## Results on defect formation energy and maximum gap near the Fermi level for point defects in crystals that contain phosphorus

Listed here are 8 point defects in crystals that contain phosphorus with their defect formation energy and maximum gap near the Fermi level, each obtained from an LDA calculation in CP2K 2026.2.

```
crystal    crystal structure                                             defect  defect formation energy (eV)  max. gap near the Fermi level (eV)
GaAlP2                 P-4m2                       Ga vacancy, cell of 31 atoms                         4.508                               1.180
GaP              zinc blende                 P-on-Ga antisite, cell of 32 atoms                         3.640                               0.485
CuP2                  P2_1/c                   H interstitial, cell of 25 atoms                         1.038                               0.300
Al2AsP                   R3m                  As interstitial, cell of 53 atoms                         3.263                               0.737
AlIn2SbP2               Imm2                In-on-Al antisite, cell of 30 atoms                         0.470                               0.304
AlB3As2P2                R3m  Al-on-As antisite (3-fold site), cell of 32 atoms                         2.286                               0.209
AlGaSbP                  R3m                Ga-on-Al antisite, cell of 28 atoms                         0.375                               0.274
AsP                        –   P vacancy (site 2 of 3), sheet, cell of 35 atoms                         0.965                               0.462
```

For defect formation energy, the range runs from 0.375 eV for the Ga-on-Al antisite in AlGaSbP up to 4.508 eV for the Ga vacancy in GaAlP2. Looking across the table, maximum gap near the Fermi level and defect formation energy tend to rise together, although the trend is not strict. For the In-on-Al antisite in AlIn2SbP2 and the Al-on-As antisite in AlB3As2P2, things go the other way: the In-on-Al antisite in AlIn2SbP2 leads in maximum gap near the Fermi level with 0.304 eV against 0.209 eV, but its defect formation energy is lower, at 0.470 eV compared with 2.286 eV. Defect energies are given for neutral defects, with atoms exchanged with the pure elements.